A table of minimum direct gaps for crystals that contain zinc

Below you will find 9 crystals that contain zinc. Their minimum direct gaps were calculated with RPBE, and VASP 6.6.1 was the program used. For the geometry, the structures were taken as relaxed earlier with PBEsol. Unlike the other columns, the mean atomic mass comes from the formula alone, not from the calculations.

| crystal | minimum direct gap (eV) | mean atomic mass (u) |
|---|---|---|
| CaZnCdO3 (P3m1) | 0.77 | 44.3 |
| ZnCdSn2O6 (R3) | 1.53 | 51.1 |
| Zn2SeS (R3m) | 1.71 | 60.4 |
| ZnS (P6_3mc) | 2.41 | 48.7 |
| Mg5Zn3O8 (R3m) | 2.48 | 27.9 |
| ZnSiO3 (Imm2) | 2.62 | 28.3 |
| ZnCdF4 (Cmmm) | 3.19 | 42.3 |
| Mg3ZnO4 (C2/m) | 3.78 | 25.3 |
| ZnSiO3 (R-3) | 4.21 | 28.3 |

One trend stands out: when the mean atomic mass is higher, the minimum direct gap is in most cases smaller. Looking closely, Zn2SeS and CaZnCdO3 do not fit the pattern. The mean atomic mass is 60.4 u for Zn2SeS and 44.3 u for CaZnCdO3, while the minimum direct gap is 1.71 eV for Zn2SeS and 0.77 eV for CaZnCdO3, so the minimum direct gap of Zn2SeS is larger.

The largest minimum direct gap belongs to ZnSiO3 (R-3), at 4.21 eV. At the other end sits CaZnCdO3, whose minimum direct gap of 0.77 eV is the smallest in the table. On average, the minimum direct gap is 1.83 eV for the 3 crystals that contain cadmium and 2.87 eV for the remaining ones.